The table lists effective electron mass and band gap for 7 crystals that contain sodium, calculated with revTPSS in VASP. A prior relaxation with PBE supplies the structures used here. The atomic mass column needs no calculation. Each value derives from the formula.

| crystal | electron mass (mₑ) | band gap (eV) | mean atomic mass (u) |
|---|---|---|---|
| NaBiI2F2 (P4mm) | 0.328 | 1.6 | 87 |
| NaBiCl2F2 (P4mm) | 0.394 | 2.9 | 57 |
| NaZr2BiO6 (P4mm) | 0.971 | 2.8 | 51 |
| NaLiTaNbO6 (R3) | 1.357 | 3.3 | 40 |
| NaLaMgMoO6 (F-43m) | 1.007 | 2.0 | 38 |
| NaYF4 (R-3m) | 0.565 | 7.1 | 31 |
| NaLiZrMoO6 (R3) | 1.599 | 2.6 | 31 |

Across the table, effective electron masses and mean atomic masses mostly move in opposite directions. Not every pair follows the rule. The effective electron mass of NaLiTaNbO6 is larger than that of NaYF4, 1.357 mₑ against 0.565 mₑ, yet its mean atomic mass, 40 u, is higher than that of NaYF4, 31 u. Of the crystals listed, 4 contain oxygen. Their mean effective electron mass is 1.234 mₑ, that of the others 0.429 mₑ.